**Band gap on the k-point mesh and formation energy for a set of crystals that contain iron**

Below are the band gap on the k-point mesh and formation energy of 20 crystals that contain iron. They come from PBE+U calculations in VASP. Zero stands for any gap under 0.1 eV. The mean atomic mass is not a calculated result. It follows from the formula.

| crystal | mean atomic mass (u) | gap on the k-point mesh (eV) | formation energy (eV/atom) |
|---|---|---|---|
| Cs2FeCu3O4 (Ibam) | 57.63 | 0.00 | -0.996 |
| Sr3FeRe2O9 (P6_3mc) | 55.67 | 0.00 | -2.492 |
| FeAuF4 (I4/mcm) | 54.80 | 0.69 | -1.765 |
| FeAgHgF6 (P-31c) | 53.14 | 1.00 | -1.998 |
| BaTbFe3O7 (Cmm2) | 47.98 | 2.77 | -2.411 |
| HfNb2FeO8 (P2) | 45.68 | 2.30 | -3.054 |
| In2FeNiO6 (C2/c) | 44.02 | 0.00 | -1.561 |
| Ca7FePt2O12 (R32) | 41.75 | 2.35 | -2.566 |
| LiFeAg2F6 (P2_1/c) | 39.25 | 2.20 | -2.202 |
| Zn7FeGe4O16 (P-1) | 37.86 | 1.23 | -1.885 |
| RbZnFeF6 (Imma) | 35.63 | 2.98 | -2.778 |
| FeSb2F12 (I-42d) | 35.16 | 2.62 | -2.641 |
| NaFe2AgF7 (Imma) | 34.14 | 1.40 | -2.465 |
| Fe6SiO8 (P6_3mc) | 32.74 | 0.98 | -1.488 |
| LiGa3Fe2O8 (Pmna) | 32.56 | 2.14 | -2.094 |
| KMn4Fe3O12 (Im-3) | 30.92 | 0.00 | -1.721 |
| Mn2Fe2O7 (Fdd2) | 30.32 | 1.02 | -1.552 |
| K3Mn2FeF9 (P6_3/mmc) | 30.27 | 3.14 | -2.933 |
| FeCoC2O6 (P-1) | 23.48 | 2.76 | -1.736 |
| Na2Fe2C2O7 (P-31c) | 22.59 | 0.36 | -1.671 |

In most cases, a larger band gap on the k-point mesh goes with a lower formation energy. FeCoC2O6 and Sr3FeRe2O9 go against this trend. The band gap on the k-point mesh of FeCoC2O6 is larger (2.76 eV against 0.00 eV). Yet its formation energy is higher: -1.736 eV/atom against -2.492 eV/atom.